### Volume per atom and Young's modulus for a set of crystals of four elements

Listed are 15 crystals of four elements together with their volume per atom and Young's modulus. The values were calculated in SevenNet 0.13.0 with SevenNet-0.

```
crystal,structure,volume per atom (Å³),Young's modulus (GPa)
Mg2Cd2TeSe3,P3m1,30.15,36
Zn2In2CdO6,R3m,14.02,96
Si2GeSnO8,C2/m,9.53,336
CsLaPb2O6,P4/mmm,16.15,140
LiFeSnO4,I-4m2,11.66,97
CoNi2RuSi8,R3m,13.68,44
KLaHf2O6,Pmm2,14.12,186
La2GaPt2As,Imm2,23.11,46
Hf2TiC2O,I4/mmm,11.59,314
TiSi2SnO8,Pm,9.79,312
MnCoNiPt,Imma,12.48,179
AlIn4AsP4,Cm,25.68,72
Al12Sb2AsP9,Cm,22.16,83
Sc9InSn2B3,P-3m1,20.43,41
Fe6Co2Ni3Pt,Pm,11.76,143
```

Taken as a whole, the data suggest that a larger volume per atom is usually accompanied by a lower Young's modulus. KLaHf2O6 and LiFeSnO4 illustrate that the relation is not strict: KLaHf2O6 has the larger volume per atom of the two (14.12 Å³ against 11.66 Å³), yet the higher Young's modulus (186 GPa against 97 GPa). With almost equal volume per atom, namely 11.66 Å³ for LiFeSnO4 and 11.59 Å³ for Hf2TiC2O, the two crystals nevertheless show a clear difference in Young's modulus: 97 GPa and 314 GPa.

These results do not indicate whether every crystal listed can be prepared. Some of them have not been made and exist only in calculations.